**Crystals that contain cobalt compared by Fermi velocities**

We calculate the Fermi velocities of 9 crystals that contain cobalt. We use LDA and run the calculations in FLEUR. The table below shows the results. PBEsol provides the relaxed structures. The calculations here start from them. The mean atomic mass is not a calculated result. It follows from the formula alone.

```json
[
  {"crystal": "InCoAu2 (P3m1)", "mean Fermi velocity (×10⁵ m/s)": 2.70, "mean atomic mass (u)": 142},
  {"crystal": "CoW (WC type)", "mean Fermi velocity (×10⁵ m/s)": 3.25, "mean atomic mass (u)": 121},
  {"crystal": "NbCoNiIr (Pmmm)", "mean Fermi velocity (×10⁵ m/s)": 2.41, "mean atomic mass (u)": 101},
  {"crystal": "Al2CoIr (P4/mmm)", "mean Fermi velocity (×10⁵ m/s)": 3.39, "mean atomic mass (u)": 76},
  {"crystal": "NbCo3 (Cu3Au type)", "mean Fermi velocity (×10⁵ m/s)": 2.67, "mean atomic mass (u)": 67},
  {"crystal": "AlCoRu (half-Heusler)", "mean Fermi velocity (×10⁵ m/s)": 2.07, "mean atomic mass (u)": 62},
  {"crystal": "Mn2CoGe (F-43m)", "mean Fermi velocity (×10⁵ m/s)": 1.25, "mean atomic mass (u)": 60},
  {"crystal": "TiMnCo2 (Heusler)", "mean Fermi velocity (×10⁵ m/s)": 2.57, "mean atomic mass (u)": 55},
  {"crystal": "Co2NF (C2/m)", "mean Fermi velocity (×10⁵ m/s)": 1.94, "mean atomic mass (u)": 38}
]
```

Al2CoIr has the highest Fermi velocity in the table, at 3.39 ×10⁵ m/s. Mn2CoGe has the lowest, at 1.25 ×10⁵ m/s. Crystals with a higher mean atomic mass mostly have a higher Fermi velocity as well. An exception is InCoAu2 against Al2CoIr. Its mean atomic mass is higher (142 u against 76 u), yet its Fermi velocity is lower (2.70 ×10⁵ m/s against 3.39 ×10⁵ m/s).